### Band gap and volume per atom across a set of crystals that contain tellurium

We calculated the band gap and volume per atom of 15 crystals that contain tellurium with PBE, using VASP. The results are shown in the table below.

```
crystal               band gap (eV)  volume per atom (Å³)
Ba3Zn3P2TeO14 (P321)            2.9                14.993
ZnBe2CdTeSe3 (Pmm2)             1.0                22.982
In2CdTe4 (I-42m)                0.5                37.054
Cd3Te2S (I-4m2)                 0.5                32.591
Pb3TeSe2 (Immm)                 0.4                31.849
Pb6TeS5 (P2/m)                  0.3                28.413
Pb4AsTe2Br (Cm)                 0.3                33.773
Cd3TeC (Pmmm)                   0.0                23.699
GeTe (NiAs type)                0.0                27.739
Pt2PbTeS2 (P-4m2)               0.0                25.106
Ge2BiSbTe2Se3 (Cm)              0.0                30.142
Ca3Zr2Te3S4 (I4mm)              0.0                29.567
KTeSeO6 (Imma)                  0.0                14.511
CoTe (NiAs type)                0.0                17.520
BiSbTe2O2 (Cmmm)                0.0                24.491
```

The crystal with the largest volume per atom is In2CdTe4 (37.054 Å³), and the one with the smallest volume per atom is KTeSeO6 (14.511 Å³). It is natural to ask whether the band gap and the volume per atom are linked. For the crystals in this table, there is no clear sign that they are. If we pick out the 3 crystals that contain oxygen, their mean volume per atom comes to 17.998 Å³. The others have a mean volume per atom of 28.370 Å³.